## Outward shift of the neighbours, maximum shift of a host atom and defect formation energy across point defects in crystals that contain tellurium

Here are 7 point defects in crystals that contain tellurium with their outward shift of the neighbours, maximum shift of a host atom and defect formation energy. These values come from SevenNet-0+D3(BJ) calculations run in SevenNet.

```json
[
  {"crystal": "Sb2Te2Se", "crystal structure": "R3m", "defect": "Sb-on-Te antisite (3-fold site), cell of 35 atoms", "mean outward shift of neighbours (Å)": -0.09, "max. shift of a host atom (Å)": 0.13, "defect formation energy (eV)": 0.41},
  {"crystal": "AlInHgTe4", "crystal structure": "I-4", "defect": "Te-on-In antisite, cell of 35 atoms", "mean outward shift of neighbours (Å)": 0.14, "max. shift of a host atom (Å)": 0.16, "defect formation energy (eV)": 1.18},
  {"crystal": "InSbTe2Se", "crystal structure": "R3m", "defect": "Sb vacancy, cell of 34 atoms", "mean outward shift of neighbours (Å)": -0.01, "max. shift of a host atom (Å)": 0.15, "defect formation energy (eV)": 1.19},
  {"crystal": "Bi3Te2S", "crystal structure": "P-3m1", "defect": "S-on-Bi antisite (next to 3 S), cell of 36 atoms", "mean outward shift of neighbours (Å)": -0.23, "max. shift of a host atom (Å)": 0.42, "defect formation energy (eV)": 1.24},
  {"crystal": "InTe", "crystal structure": "P-6m2", "defect": "Te vacancy (site 2 of 2), cell of 31 atoms", "mean outward shift of neighbours (Å)": -0.50, "max. shift of a host atom (Å)": 0.52, "defect formation energy (eV)": 1.67},
  {"crystal": "Sb2Te3", "crystal structure": "–", "defect": "Te-on-Sb antisite, sheet, cell of 35 atoms", "mean outward shift of neighbours (Å)": 0.02, "max. shift of a host atom (Å)": 0.06, "defect formation energy (eV)": 0.33},
  {"crystal": "CrSiTe3", "crystal structure": "–", "defect": "Cr-on-Si antisite, sheet, cell of 30 atoms", "mean outward shift of neighbours (Å)": -0.06, "max. shift of a host atom (Å)": 0.49, "defect formation energy (eV)": 0.82}
]
```

Defect formation energy and maximum shift of a host atom broadly move in the same direction in this set: a higher defect formation energy tends to come with a larger maximum shift of a host atom. Compare the Sb vacancy in InSbTe2Se with the Cr-on-Si antisite in CrSiTe3. Although the Sb vacancy in InSbTe2Se has the higher defect formation energy, 1.19 eV against 0.82 eV, its maximum shift of a host atom of 0.15 Å is smaller than that of the Cr-on-Si antisite in CrSiTe3, 0.49 Å. Among the 3 crystals that contain indium, the mean defect formation energy is 1.35 eV. The remaining crystals give 0.70 eV. Of all the entries, the Te-on-Sb antisite in Sb2Te3 has the lowest defect formation energy (0.33 eV), while the Te vacancy in InTe has the highest (1.67 eV). All defects here are neutral. Their energies refer to atoms exchanged with the pure elements.